**Computed formation energy, mean nearest-neighbour distance and band gap for crystals of space group I4_1/amd**

This report covers 15 crystals of space group I4_1/amd. Their formation energy, mean nearest-neighbour distance and band gap were obtained from PBE calculations carried out in SIESTA and are given in the following table. It should be stated that the mean atomic mass follows from the formula alone and is not a calculated quantity.

```
crystal  mean atomic mass (u)  formation energy (eV/atom)  mean nearest-neighbour distance (Å)  band gap (eV)
NaBiS2                   74.0                     −0.7948                               2.8498            0.9
LaSi2                    65.0                     −0.6584                               2.6386            0.0
BaWO4                    64.2                     −2.7422                               1.9552            4.5
ZrPbO4                   60.4                     −1.8995                               2.1187            0.7
HfSnO4                   60.2                     −2.2661                               2.0074            2.2
SrSi2                    47.9                     −0.4391                               2.6360            0.0
RhO2                     45.0                     −0.6257                               1.9930            0.0
ZrO2                     41.1                     −3.4723                               2.0847            3.8
YAsO4                    38.0                     −2.2560                               1.8344            3.3
Mn2ZnO4                  34.2                     −1.7113                               1.9468            0.8
TiAl2                    33.9                     −0.4328                               2.7429            0.0
CaSi2                    32.1                     −0.3996                               2.5773            0.0
ZrSiO4                   30.6                     −3.1054                               1.7304            4.4
NbBO4                    28.0                     −2.6138                               1.5790            2.5
SiO2                     20.0                     −2.4794                               1.7760            5.5
```

The table shows a tendency for the mean nearest-neighbour distance to decrease as the band gap increases, though not without exceptions. One departure from the trend concerns NaBiS2 and RhO2. With a band gap of 0.9 eV, NaBiS2 lies above RhO2 at 0.0 eV, but its mean nearest-neighbour distance, 2.8498 Å, is larger than that of RhO2, 1.9930 Å. The tendency is not followed by BaWO4 and NbBO4 either. For BaWO4 the band gap is 4.5 eV and for NbBO4 it is 2.5 eV, so that BaWO4 has the larger band gap. Its mean nearest-neighbour distance, however, is larger: 1.9552 Å for BaWO4 against 1.5790 Å for NbBO4. The values of mean nearest-neighbour distance are bounded by those of NaBiS2 and NbBO4, at 2.8498 Å and 1.5790 Å respectively.